Change in volume per atom and distance to the site's neighbours for point defects in crystals that contain calcium: calculated values

We computed change in volume per atom and distance to the site's neighbours with PET-OMAD-S in UPET for 7 point defects in crystals that contain calcium, and the table gives the results.

| crystal | crystal structure | defect | change in volume (%) | mean distance to neighbours (Å) |
|---|---|---|---|---|
| CaIn2Si2 | P4mm | 8.33% Pb | 1.2 | 3.1775 |
| Ca2Sc2P2C | P-6m2 | 25% Ge | 1.7 | 3.0091 |
| CaZn2Sb2 | P-3m1 | Ag-doped, cell of 30 atoms | -1.6 | 3.0024 |
| CaIn2 | P6_3/mmc | 25% Ga, −2.4% biaxial strain in the (0001) plane | -2.4 | 2.9529 |
| CaAu2Ge2 | I4/mmm | As-doped, cell of 25 atoms | 0.4 | 2.6510 |
| Ca2ZnSi2Ge | Pmm2 | Mg-doped, cell of 24 atoms | 2.3 | 2.4841 |
| CaB6 | Pm-3m | 2.08% C | -0.6 | 1.6566 |

At one end of the distance to the site's neighbours range we find CaIn2Si2 with 8.33% Pb with 3.1775 Å, and at the other end CaB6 with 2.08% C with 1.6566 Å. For these crystals, the change in volume per atom does not follow the distance to the site's neighbours in any consistent way. Although Ca2Sc2P2C with 25% Ge and Ag-doped CaZn2Sb2 share nearly the same distance to the site's neighbours, 3.0091 Å and 3.0024 Å, their changes in volume per atom of 1.7 % and -1.6 % are clearly different.